For 16 crystals of space group Cmc2_1 that contain nitrogen, the mean nearest-neighbour distance and density were computed at the PET-MAD-S 1.6 level with UPET 0.3.1. The table gives the results. No calculation was needed for the mean atomic mass, which follows from the formula.

| crystal | mean atomic mass (u) | mean nearest-neighbour distance (Å) | density (g/cm³) |
|---|---|---|---|
| ZrW2N3 | 83.5 | 2.190 | 12.858 |
| WMo2N3 | 69.6 | 2.168 | 11.580 |
| ZrWMoN3 | 68.8 | 2.182 | 10.564 |
| ZrMo2N3 | 54.2 | 2.170 | 8.257 |
| Hf2N2O | 80.2 | 1.981 | 6.545 |
| Ga3SbN2 | 59.8 | 2.097 | 6.357 |
| Ga3PN2 | 44.7 | 2.032 | 5.362 |
| Al2InN3 | 35.1 | 1.936 | 4.913 |
| LiGe2N3 | 32.4 | 1.861 | 4.865 |
| BaSrSi2N4 | 42.1 | 1.970 | 4.816 |
| Al2GaN3 | 27.6 | 1.897 | 4.271 |
| Mg2AsN3 | 27.6 | 1.875 | 3.820 |
| AlB2N3 | 15.1 | 1.608 | 3.469 |
| NaSi2N3 | 20.2 | 1.823 | 3.189 |
| LiSi2N3 | 17.5 | 1.767 | 3.002 |
| Ti2SN2 | 31.2 | 1.983 | 2.809 |

The mean nearest-neighbour distance is largest for ZrW2N3 at 2.190 Å and smallest for AlB2N3 at 1.608 Å. In most pairs of crystals, the one with the larger mean nearest-neighbour distance also has the higher mean atomic mass.

ZrMo2N3 and Hf2N2O go against this tendency. ZrMo2N3 has the larger mean nearest-neighbour distance (2.170 Å against 1.981 Å), yet its mean atomic mass, 54.2 u, is lower than that of Hf2N2O, 80.2 u. A further exception is Al2GaN3: its mean nearest-neighbour distance of 1.897 Å is larger than the 1.861 Å of LiGe2N3, yet its mean atomic mass (27.6 u) is lower than that of LiGe2N3 (32.4 u). With mean nearest-neighbour distances of 1.981 Å and 1.970 Å, Hf2N2O and BaSrSi2N4 are close in mean nearest-neighbour distance. Their mean atomic masses differ clearly, at 80.2 u and 42.1 u.